Formation energies for crystals that contain platinum

This table holds calculated formation energies for 9 crystals that contain platinum. The calculations used r2SCAN+D3(BJ) as implemented in GPAW. The mean atomic mass requires no calculation beyond the formula.

```
crystal     structure  formation energy (eV/atom)  mean atomic mass (u)
TaPt2SnTe8       P2/m                     -0.2791                   143
PtTe             R-3m                     -0.3908                   161
PtTeSe           P3m1                     -0.4231                   134
PtSnSe4         P-3m1                     -0.4331                   105
Pt2Sn2SeS7         Cm                     -0.5625                    78
TaPt2Se4S2       P3m1                     -0.6351                   106
HfPtSe4          C2/m                     -0.9067                   115
TiPtSe3S         P3m1                     -0.9221                    85
ZrPtSe2S2          Pm                     -1.0388                    85
```

The highest formation energy belongs to TaPt2SnTe8, at -0.2791 eV/atom. The lowest formation energy belongs to ZrPtSe2S2, at -1.0388 eV/atom. In most cases, the formation energy is higher where the mean atomic mass is higher. HfPtSe4 runs against this: its mean atomic mass is higher than that of PtSnSe4 (115 u against 105 u), yet its formation energy is lower (-0.9067 eV/atom against -0.4331 eV/atom).